Crystals of four elements and their calculated volume per atom, net spin moment per atom and formation energy

For 7 crystals of four elements, the volume per atom, net spin moment per atom and formation energy were calculated with PBE using Quantum ESPRESSO, and the results are collected in the table below. It is generally observed that PBE slightly overestimates volumes relative to measurement, which leads to densities that are slightly too low.

| crystal | structure | volume per atom (Å³) | net moment per atom (μB) | formation energy (eV/atom) |
|---|---|---|---|---|
| Sr2TiRuO6 | P4/mmm | 12.3 | 0.071 | −2.47 |
| Ba2MnHgO4 | P4/mmm | 19.6 | 0.000 | −1.99 |
| Ti2CrCN2 | P-3m1 | 9.5 | 0.397 | −1.04 |
| MnZnCd2S4 | Cm | 23.5 | 0.625 | −0.65 |
| AlCoCuPt | P4mm | 12.9 | 0.309 | −0.23 |
| NbCu2BiO6 | R-3 | 13.2 | 0.200 | −1.32 |
| SrRu2PbO6 | P4/mmm | 12.6 | 0.375 | −1.32 |

The formation energy and the net spin moment per atom tend to increase together: crystals with a higher formation energy mostly show a larger net spin moment per atom. Compared with Ti2CrCN2, AlCoCuPt has the higher formation energy (−0.23 eV/atom against −1.04 eV/atom) and nevertheless the smaller net spin moment per atom (0.309 μB against 0.397 μB), contrary to the tendency. The 4 crystals that contain oxygen have a mean net spin moment per atom of 0.162 μB, against 0.444 μB for the remaining crystals.